Listed below are 11 point defects in crystals that contain gallium together with their change in volume per atom and distance to the site's neighbours, each obtained from a PBEsol calculation in the unnamed code.

```
crystal     crystal structure                                                             defect  change in volume (%)  mean distance to neighbours (Å)
Mg2GaCuSe4              I-42m                                          I-doped, cell of 40 atoms                  2.32                           2.8233
Ga3AlAs4                P-4m2                    8.33% Sn, +1% biaxial strain in the (001) plane                  1.48                           2.6313
GaCuSe2                 I-42d                                                             25% Cd                  6.65                           2.6197
Ga7SbAs3P3               Imm2                                         Sn-doped, cell of 28 atoms                  1.75                           2.5787
Ga3In2As5                 R3m                                                             20% Si                 -1.16                           2.5450
GaSb              zinc blende                                         Ni-doped, cell of 32 atoms                 -1.54                           2.4523
Sc5GaN6                 P-3m1                                         Hf-doped, cell of 48 atoms                  0.00                           2.2039
Sr2TaGaO6                I4/m                                          F-doped, cell of 30 atoms                  1.00                           2.1563
ScAl2GaN4                  Pm  Hf-doped, +3% biaxial strain in the (010) plane, cell of 32 atoms                  0.21                           2.0661
Ga2Mo2C              P6_3/mmc                                                              25% V                 -2.66                           2.0136
AlGaO3                     Cm                                         Si-doped, cell of 30 atoms                 -0.28                           1.8277
```

The distance to the site's neighbours ranges from 1.8277 Å for Si-doped AlGaO3 up to 2.8233 Å for I-doped Mg2GaCuSe4. Taken as a whole, the table suggests that a larger distance to the site's neighbours usually accompanies a larger change in volume per atom. An exception is F-doped Sr2TaGaO6 compared with Ga3In2As5 with 20% Si: although the change in volume per atom of F-doped Sr2TaGaO6 is larger (1.00 % against -1.16 %), its distance to the site's neighbours is smaller (2.1563 Å against 2.5450 Å). Hf-doped ScAl2GaN4 and Ni-doped GaSb also run against the tendency, in that the larger change in volume per atom belongs to Hf-doped ScAl2GaN4 (0.21 %, against -1.54 % for Ni-doped GaSb), while the distance to the site's neighbours of Hf-doped ScAl2GaN4, 2.0661 Å, is smaller than the 2.4523 Å found for Ni-doped GaSb. Averaged over the 3 crystals that contain arsenic, the distance to the site's neighbours is 2.5850 Å. For the remaining crystals the average is 2.2704 Å.